For 9 point defects in crystals that contain tellurium I ran PBEsol calculations in VASP. The table shows the resulting change in volume per atom, distance to the site's neighbours and maximum gap near the Fermi level.

```
crystal     crystal structure                      defect  change in volume (%)  mean distance to neighbours (Å)  max. gap near the Fermi level (eV)
Mg8TeSeS6                  Cm                    12.5% Al                 -1.09                             2.36                                1.19
CdTe              zinc blende  Se-doped, cell of 32 atoms                 -1.16                             2.67                                0.61
MgTe                 wurtzite  Br-doped, cell of 36 atoms                  0.18                             2.80                                2.06
ZnCdTe2                  P3m1                    12.5% As                 -3.61                             2.46                                0.73
LiIn2AgTe4                I-4  Cd-doped, cell of 32 atoms                  1.85                             2.83                                0.58
LaBiTe2O               P4/nmm  Se-doped, cell of 30 atoms                 -1.16                             2.66                                0.54
ZnCd2Te3                 P3m1  Ga-doped, cell of 24 atoms                 -0.22                             2.73                                0.48
Mg3Zn5Te8                Pmm2  Al-doped, cell of 32 atoms                  1.22                             2.69                                1.35
MgCdTe2                 P-4m2                      25% In                  2.33                             2.93                                0.78
```

In general, the change in volume per atom and the distance to the site's neighbours go up together here. Where the change in volume per atom is larger, the distance to the site's neighbours tends to be larger too. I'd point to Mg8TeSeS6 with 12.5% Al and Se-doped CdTe as one exception. The change in volume per atom is -1.09 % for Mg8TeSeS6 with 12.5% Al and -1.16 % for Se-doped CdTe, while the distance to the site's neighbours is 2.36 Å for Mg8TeSeS6 with 12.5% Al and 2.67 Å for Se-doped CdTe, so the distance to the site's neighbours of Mg8TeSeS6 with 12.5% Al is smaller despite its larger change in volume per atom.